The table below gives band gaps for 8 crystals of space group P3m1 that contain selenium, calculated with HSE06 using VASP 6.6.1. The crystal structures were relaxed beforehand with a different method, PBE+D3(BJ). The column with the mean atomic mass was not calculated. It is simply worked out from the chemical formula.

| crystal | band gap (eV) | mean atomic mass (u) |
|---|---|---|
| PtMoTe2Se2 | 0.000 | 117 |
| TiPt2Te5Se | 0.000 | 128 |
| ZrPt2Te5Se | 0.000 | 133 |
| HfPt2Te5Se | 0.000 | 143 |
| Mo4TeSeS6 | 0.637 | 65 |
| Ga4Te2SeS | 1.212 | 81 |
| Mo2SeS3 | 1.255 | 61 |
| Al2Tl2Se3S | 1.425 | 91 |

The mean atomic mass and the band gap mostly move in opposite directions: a higher mean atomic mass usually comes with a smaller band gap. Compare Al2Tl2Se3S with Mo4TeSeS6. Although Al2Tl2Se3S has the higher mean atomic mass (91 u, against 65 u), its band gap of 1.425 eV is larger than the 0.637 eV of Mo4TeSeS6.

Not every crystal here is known to be makeable. These calculations cannot show that, and some of the entries exist only on paper.